The following table contains calculated bulk modulus and elastic constant C11 for 9 crystals that contain selenium. All calculations used MACE-MPA-0 and were run in MACE 0.3.16.

| crystal | structure | bulk modulus (GPa) | C11 (GPa) |
|---|---|---|---|
| LiInSe | P4/mmm | 23.04 | 36.45 |
| Mg2SeS | P3m1 | 48.89 | 74.78 |
| Mg3HgTe2SeS | P3m1 | 38.88 | 61.33 |
| LiInSe2 | I4_1/amd | 34.60 | 78.62 |
| NaLi3TiSe4 | P-43m | 23.60 | 43.78 |
| Sc2AlGaSe6 | R3 | 47.23 | 94.43 |
| Ni4Te3Se | P-6m2 | 99.17 | 144.57 |
| La2SeO2 | P-3m1 | 90.07 | 134.69 |
| Cs4SeS | R-3m | 18.19 | 33.80 |

Ni4Te3Se shows the highest bulk modulus of all entries, 99.17 GPa. At the other end of the range lies Cs4SeS, with 18.19 GPa. In most cases, a crystal whose elastic constant C11 is higher also has a bulk modulus that is higher. A comparison of LiInSe2 and Mg2SeS runs against this tendency. LiInSe2 has the higher elastic constant C11 of the two (78.62 GPa against 74.78 GPa), while its bulk modulus (34.60 GPa) is lower than that of Mg2SeS (48.89 GPa). The 3 crystals that contain lithium have a mean bulk modulus of 27.08 GPa, compared with 57.07 GPa for the remainder.